Below are 16 crystals that contain tungsten. For each, the elastic constant C33, elastic constant C11 and density were calculated. The calculations used PBE in the unnamed code.

```
crystal     structure  C33 (GPa)  C11 (GPa)  density (g/cm³)
Li6WGeS8        P-42m       19.5       27.0            2.090
Li6WSiS8        P-42m       19.9       28.2            1.936
Li6WSnS8        P-42m       20.3       26.0            2.215
TaWSe8           P422      137.2       79.6            7.181
WPb2           P6_422      181.2      116.6           14.544
TiWO4           I-4m2      220.6      488.4            7.307
Al5W           P6_322      284.4      246.8            5.705
TiWSi2          P-6m2      322.7      220.8            7.969
Ti3Al2W3C4      P-3m1      352.6      399.8            8.903
TaW3             R-3m      420.7      439.3           18.388
AlW2         P4_2/mnm      483.9      418.9           14.180
WO2            rutile      502.2      429.8           10.630
TaW2N3          P-6m2      693.8      628.7           15.528
TaW2MoN4         P3m1      732.9      628.8           14.028
WMoN2        P6_3/mmc      753.8      608.6           12.571
WMo3N4          P-3m1      757.8      611.8           10.816
```

In elastic constant C11, TaW2MoN4 leads the table with 628.8 GPa. Li6WSnS8 comes last with 26.0 GPa. The elastic constant C11 tends to follow the elastic constant C33. It is mostly higher where the elastic constant C33 is higher. Ti3Al2W3C4 is an exception. Its elastic constant C33 is higher than that of TiWO4, 352.6 GPa against 220.6 GPa. Yet its elastic constant C11 is lower, 399.8 GPa against 488.4 GPa. WMoN2 and TaW2N3 form another exception. WMoN2 has the higher elastic constant C33, 753.8 GPa against 693.8 GPa. Its elastic constant C11 is nonetheless lower, 608.6 GPa against 628.7 GPa. Going down a group changes one element in Li6WSiS8 28.2 GPa, Li6WGeS8 27.0 GPa, Li6WSnS8 26.0 GPa. The elastic constant C11 decreases at each step. Volumes from PBE are usually slightly too large. The densities are slightly too low as a result.